## A table of density of states near the Fermi level and degree of spin polarisation near the Fermi level for crystals that contain cobalt

Using SIESTA 5.4.2 with PBE, I calculated the density of states near the Fermi level and degree of spin polarisation near the Fermi level of 11 crystals that contain cobalt, and these are the values. All structures come from an earlier relaxation with PBEsol. The mean atomic mass is taken from the formula and is not an output of the calculations.

| crystal | structure | DOS within 0.2 eV of the Fermi level (states/eV per atom) | mean atomic mass (u) | degree of spin polarisation (%) |
|---|---|---|---|---|
| La2AlCoO6 | P4/mmm | 0.346 | 46 | 73.5 |
| Fe2Co3Pt | Cmmm | 0.821 | 81 | 65.2 |
| LiTlCo2 | P6_3/mmc | 1.033 | 82 | 62.7 |
| Fe2CoNi2 | I4/mmm | 0.980 | 58 | 57.2 |
| Fe2Co2BC | Pm | 0.818 | 42 | 54.3 |
| InCoNi | P3m1 | 0.970 | 77 | 48.6 |
| CoNiBi2O6 | P4mm | 0.465 | 63 | 48.1 |
| InCoCu | P6_3/mmc | 0.675 | 79 | 43.1 |
| Fe2CoNiB2 | Fmm2 | 0.900 | 42 | 35.7 |
| MnCo3 | Cu3Au type | 1.350 | 58 | 31.4 |
| Al3CoRh4 | P3m1 | 0.656 | 69 | 11.2 |

The highest degree of spin polarisation near the Fermi level I found is that of La2AlCoO6 (73.5 %). The lowest degree of spin polarisation near the Fermi level is that of Al3CoRh4 (11.2 %). Across these crystals, the degree of spin polarisation near the Fermi level shows no clear dependence on the mean atomic mass.